**Computed density of states near the Fermi level and substitution energy for point defects in crystals that contain platinum**

Calculated values of density of states near the Fermi level and substitution energy are given below for 11 point defects in crystals that contain platinum. All calculations were performed with PBEsol in Quantum ESPRESSO 7.5.

```
crystal     crystal structure                                                               defect  DOS within 0.4 eV of the Fermi level (states/eV per atom)  substitution energy (eV)
Pt2MoSi3               Pmc2_1                                           As-doped, cell of 24 atoms                                                       0.24                     1.187
Al4CuPt3                   R3                                           Ge-doped, cell of 32 atoms                                                       0.24                     1.627
TiPt6Si2                  P-6                                           Sb-doped, cell of 27 atoms                                                       0.29                     1.366
CaPtSi3                  I4mm                                           Sc-doped, cell of 25 atoms                                                       0.30                     0.420
PtBiSb                     R3                                           Pb-doped, cell of 24 atoms                                                       0.34                     0.713
LiZn3CdPt3              P-4m2                                           Au-doped, cell of 32 atoms                                                       0.34                     1.189
Al3NiPtRh                Amm2                                           Ag-doped, cell of 24 atoms                                                       0.42                     1.168
CuPt                     R-3m                                           Pd-doped, cell of 32 atoms                                                       0.50                     0.125
AuPt3              Cu3Au type                                           Cu-doped, cell of 32 atoms                                                       1.06                    -0.585
PtRu                   P4/mmm  Ir-doped, −1.6% biaxial strain in the (001) plane, cell of 32 atoms                                                       1.29                     0.063
Pt                        fcc                                           Pd-doped, cell of 27 atoms                                                       1.51                    -0.102
```

In general, the density of states near the Fermi level is lower where the substitution energy is higher. One exception is given by Ag-doped Al3NiPtRh and Sc-doped CaPtSi3, with values of substitution energy of 1.168 eV and 0.420 eV and values of density of states near the Fermi level of 0.42 states/eV per atom and 0.30 states/eV per atom. Here the crystal with the higher substitution energy, Ag-doped Al3NiPtRh, has the higher density of states near the Fermi level. The highest substitution energy in the table is found for Ge-doped Al4CuPt3 (1.627 eV), the lowest for Cu-doped AuPt3 (-0.585 eV). The defect energies refer to the pure elements as the source and sink of exchanged atoms. The defects are neutral.